For 12 crystals that contain silicon I calculated the elastic constant C13, elastic constant C44 and density with PET-OMAD-S, using UPET 0.3.1, and the following table sets out the results.

```
crystal            C13 (GPa)  C44 (GPa)  density (g/cm³)
Hf4Ta5NbSi6 (P3)       79.58         57           11.736
W3Si4 (I4/mmm)        136.24        184           11.512
ZrTaSi (P4/nmm)        86.43         81            9.329
TaSi2 (P6_422)        102.81        120            9.171
NbWSi4 (P4/mmm)       100.36        150            7.758
HfV4Si3 (I4/mcm)       86.18         72            7.020
Co2NiSi3 (P4/mmm)     213.33         82            6.824
Si2Ge2PbC (P3m1)       34.53          0            6.404
HfNb3Si2C6 (P3m1)     126.49         33            6.202
VMo4Si10 (I4/mmm)      91.17        162            6.035
NaGaSi (P4/nmm)        20.57         18            3.228
SiS2 (P3_221)          15.96         27            2.433
```

On the whole, crystals with a higher elastic constant C44 also have a higher elastic constant C13, though the rule is not strict. I would point to ZrTaSi and HfNb3Si2C6 as a case that goes against this. Although ZrTaSi has the higher elastic constant C44 (81 GPa, compared with 33 GPa), its elastic constant C13 (86.43 GPa) is lower than that of HfNb3Si2C6 (126.49 GPa). If we sort the table by elastic constant C44, Si2Ge2PbC comes at one end with 0 GPa and W3Si4 at the other with 184 GPa.